For 10 crystals with the half-Heusler structure, the lattice thermal conductivity at 300 K, elastic constant C44 and Debye temperature were calculated with PET-OMat-S, using UPET. The results are given in the following table.

<table>
<tr><th>crystal</th><th>lattice thermal conductivity at 300 K (W/(m K))</th><th>C44 (GPa)</th><th>elastic Debye temperature (K)</th></tr>
<tr><td>ScAuSn</td><td>7.95</td><td>53.12</td><td>250.1</td></tr>
<tr><td>LuNiSb</td><td>10.71</td><td>62.47</td><td>320.1</td></tr>
<tr><td>ScPtSb</td><td>11.09</td><td>60.59</td><td>281.8</td></tr>
<tr><td>ScNiSb</td><td>12.51</td><td>66.66</td><td>398.4</td></tr>
<tr><td>VRuSb</td><td>12.77</td><td>34.39</td><td>273.9</td></tr>
<tr><td>HfNiSn</td><td>16.33</td><td>70.87</td><td>339.7</td></tr>
<tr><td>TaCoSn</td><td>18.64</td><td>66.33</td><td>338.3</td></tr>
<tr><td>ZrCoAs</td><td>18.84</td><td>78.44</td><td>431.2</td></tr>
<tr><td>TiPdGe</td><td>23.18</td><td>75.59</td><td>357.1</td></tr>
<tr><td>TiPtSi</td><td>26.85</td><td>88.83</td><td>367.5</td></tr>
</table>

The elastic constant C44 was highest for TiPtSi, at 88.83 GPa, and lowest for VRuSb, at 34.39 GPa. In most cases, a higher Debye temperature was accompanied by a higher elastic constant C44. A comparison of ScNiSb and TiPdGe gave a contrary result: ScNiSb had a higher Debye temperature (398.4 K, against 357.1 K for TiPdGe), but its elastic constant C44 was lower (66.66 GPa, against 75.59 GPa). The 4 crystals that contain antimony had a mean elastic constant C44 of 56.03 GPa, against 72.20 GPa for the others.